The values of density of states near the Fermi level and density shown here for 9 crystals that contain aluminium were obtained from calculations with PBE+D3(BJ), run in CP2K 2026.2.

\begin{tabular}{lrr}
\hline
crystal & DOS within 0.2 eV of the Fermi level (states/eV per atom) & density (g/cm³) \\
\hline
AlInSbN (P3m1) & 0.212 & 5.3 \\
Al3Ag2 (P-3m1) & 0.317 & 5.6 \\
Al3CuAg (P3m1) & 0.291 & 5.3 \\
AlGaBiAs (R3m) & 0.090 & 5.7 \\
Sr2Al5Ga3 (P2) & 0.227 & 4.1 \\
Al3Ag (C2/m) & 0.335 & 4.9 \\
AlPN2 (P-4m2) & 0.213 & 3.3 \\
SrAl4 (I4/mmm) & 0.229 & 3.0 \\
AlInAuAs3 (Cm) & 0.471 & 6.2 \\
\hline
\end{tabular}

The density of states near the Fermi level and the density vary largely independently of one another across the table. AlInSbN and AlPN2 have nearly the same density of states near the Fermi level (0.212 states/eV per atom and 0.213 states/eV per atom), yet their densities differ clearly: 5.3 g/cm³ and 3.3 g/cm³. Among these crystals, AlInAuAs3 has the highest density, 6.2 g/cm³, and SrAl4 has the lowest, 3.0 g/cm³.